## Calculated minimum optical phonon frequency, volume per atom and maximum zone-centre phonon frequency without LO shift of crystals of three elements

The minimum optical phonon frequency, volume per atom and maximum zone-centre phonon frequency without LO shift of 13 crystals of three elements were calculated with MACE-MPA-0. The program was MACE. The results are in the table.

| crystal | min. optical phonon at Γ (cm⁻¹) | volume per atom (Å³) | max. phonon at Γ, no LO shift (cm⁻¹) |
|---|---|---|---|
| SrNb2O6 (P4/mmm) | -142.45 | 14.298 | 854.0 |
| BiSbO4 (P-4m2) | -139.76 | 12.960 | 521.8 |
| MgNb2O6 (P-42_1m) | -89.72 | 12.119 | 853.4 |
| ZrHf3Se8 (P-4m2) | -37.62 | 24.110 | 211.7 |
| Lu2BiAs (P4/nmm) | -27.65 | 29.762 | 219.3 |
| Li4TiNb3 (Im-3m) | 15.82 | 14.868 | 473.1 |
| TiTa3Co8 (P-4m2) | 53.12 | 12.669 | 348.7 |
| TaMoN (P4/nmm) | 63.83 | 12.249 | 380.3 |
| TiTa3Ru2 (P4/mmm) | 68.96 | 16.429 | 259.3 |
| ZnPd5Se (P4/mmm) | 76.50 | 16.113 | 182.3 |
| TaNb5C6 (P-6) | 97.64 | 12.448 | 653.8 |
| ZrTiSi2 (Pmn2_1) | 128.65 | 16.206 | 367.2 |
| InBN2 (R3m) | 180.18 | 10.665 | 1077.0 |

Crystals with a larger volume per atom mostly have a lower maximum zone-centre phonon frequency without LO shift. Not every pair follows the trend. Take SrNb2O6 and TaMoN, with a volume per atom of 14.298 Å³ and 12.249 Å³. The maximum zone-centre phonon frequency without LO shift values are 854.0 cm⁻¹ and 380.3 cm⁻¹. So the maximum zone-centre phonon frequency without LO shift of SrNb2O6 is higher, against the trend.

The maximum zone-centre phonon frequency without LO shift ranges from 182.3 cm⁻¹ for ZnPd5Se to 1077.0 cm⁻¹ for InBN2. 3 crystals in the table contain oxygen. Their mean maximum zone-centre phonon frequency without LO shift is 743.1 cm⁻¹. The other crystals have a mean maximum zone-centre phonon frequency without LO shift of 417.3 cm⁻¹. Some entries in the table carry a minus sign. These are imaginary frequencies, written as negative numbers. We conclude that the structure is not stable in this form.